The bulk modulus, Poisson's ratio, minimum optical phonon frequency and Young's modulus given here for 15 crystals that contain silicon are calculated values (r2SCAN, the unnamed code).

| crystal | structure | bulk modulus (GPa) | Poisson's ratio | min. optical phonon at Γ (cm⁻¹) | Young's modulus (GPa) |
|---|---|---|---|---|---|
| CuSi2P3 | Imm2 | 105.5 | 0.25 | 97 | 158.7 |
| RuWSi | half-Heusler | 241.0 | 0.33 | 208 | 239.3 |
| HfTiSi2Ge2 | F222 | 132.2 | 0.19 | 120 | 242.0 |
| Mg2SiSnO6 | R3 | 176.3 | 0.26 | 203 | 258.7 |
| Si5Ge | P3m1 | 92.8 | 0.21 | 91 | 162.2 |
| Ca6SiBiN2 | Fm-3m | 61.0 | 0.19 | 63 | 112.3 |
| SiO2 | I-42d | 25.4 | 0.06 | 142 | 66.8 |
| TiMoSi2Ge2 | F222 | 155.8 | 0.21 | 138 | 267.7 |
| Si3Sn5 | P-43m | 56.9 | 0.24 | 57 | 89.6 |
| Ti3SiN2 | Amm2 | 159.2 | 0.40 | 122 | 95.7 |
| TaNiSi | half-Heusler | 201.9 | 0.32 | 237 | 216.3 |
| ZnSiAs2 | I-42d | 76.8 | 0.24 | 81 | 120.4 |
| ZrSiN2O | P2_1 | 75.7 | 0.27 | 119 | 103.6 |
| LaSi2Ge2 | P-3m1 | 72.2 | 0.32 | 94 | 78.0 |
| TaSi2 | P6_222 | 196.3 | 0.18 | 110 | 371.8 |

With 237 cm⁻¹, the minimum optical phonon frequency of TaNiSi is the highest in the set. With 57 cm⁻¹, that of Si3Sn5 is the lowest. Crystals with a higher bulk modulus tend to have a higher minimum optical phonon frequency, although not without exception. CuSi2P3 and SiO2 do not follow this trend. CuSi2P3 has the higher bulk modulus (105.5 GPa against 25.4 GPa), but its minimum optical phonon frequency is lower (97 cm⁻¹ against 142 cm⁻¹).